# Fermi velocity and density of states near the Fermi level for a set of crystals of space group P4/mmm

For 10 crystals of space group P4/mmm, the table gives the Fermi velocity and density of states near the Fermi level as obtained from r2SCAN calculations carried out with VASP. The geometries entering these calculations come from an earlier relaxation with PBEsol. No calculation enters the mean atomic mass. It follows from the formula of each crystal.

```
crystal	mean Fermi velocity (×10⁵ m/s)	DOS within 0.2 eV of the Fermi level (states/eV per atom)	mean atomic mass (u)
Al2CoNi	3.646	0.55	42.90
TiMoN2	5.554	0.55	42.96
CoPdSi2	4.620	0.59	55.38
V2FeRu	2.674	0.94	64.70
Ti2CuRu	2.751	0.91	65.09
TiNbRu2	3.820	0.67	85.73
LiAuSe	6.286	0.27	94.29
CdSnSe2	7.579	0.17	97.27
TaCu2Rh	3.190	0.93	102.74
LuIn2Pt	7.403	0.50	149.92
```

There is a general tendency in the table for the Fermi velocity to be lower when the density of states near the Fermi level is higher. An exception is found in CoPdSi2 and Al2CoNi, where the crystal with the higher density of states near the Fermi level, CoPdSi2 (0.59 states/eV per atom against 0.55 states/eV per atom), has the higher Fermi velocity, 4.620 ×10⁵ m/s against 3.646 ×10⁵ m/s. The Fermi velocity ranges from 2.674 ×10⁵ m/s for V2FeRu to 7.579 ×10⁵ m/s for CdSnSe2. Among the entries, 3 crystals contain ruthenium. Their Fermi velocity averages 3.082 ×10⁵ m/s, while the others average 5.468 ×10⁵ m/s.